Films that contain tellurium: calculated work function and density of states near the Fermi level

What follows is a table of 6 films that contain tellurium with their work function and density of states near the Fermi level. None of the values is measured. All were calculated at the rev-vdW-DF2 level using CP2K. For the structures themselves we relied on a previous relaxation with PBEsol.

| crystal | crystal structure | film | work function (eV) | DOS within 0.2 eV of the Fermi level (states/eV per atom) |
|---|---|---|---|---|
| PtTeSe(11-20) | P3m1 | 3.9 Å | 4.4 | 0.48 |
| Cu2GeTe3(100) | Imm2 | 6.4 Å | 5.0 | 0.74 |
| HfGeTe(100) | P4/nmm | 9.6 Å | 4.5 | 0.33 |
| Ti5Te2Se3(11-20) | – | 8 Å, Te at the surface | 4.2 | 0.90 |
| NbTe2(010) | C2/m | 3.6 Å | 5.0 | 0.89 |
| GaIn3Te4(010) | P-1 | 20.9 Å | 4.2 | 0.35 |

The work function and the density of states near the Fermi level do not appear to be connected in any evident way here.